Here we look at 6 crystals that contain carbon. For each one the table gives effective hole mass and minimum direct gap, calculated with TPSS using Quantum ESPRESSO 7.5. A different method, PBEsol, was used to relax the structures first.

| crystal | hole mass (mₑ) | minimum direct gap (eV) |
|---|---|---|
| ZrSiC2 (P6_3mc) | 0.7 | 0.884 |
| Li2CN2 (I4/mmm) | 1.1 | 4.228 |
| Li2P2C (I4/mmm) | 0.3 | 1.016 |
| ZrSiC2 (Cm) | 0.5 | 0.439 |
| HfSiC2 (Cm) | 1.1 | 0.885 |
| SiC (zinc blende) | 0.5 | 4.618 |

Put the effective hole mass column next to the minimum direct gap column and no pattern appears. In this set there is no clear link between them.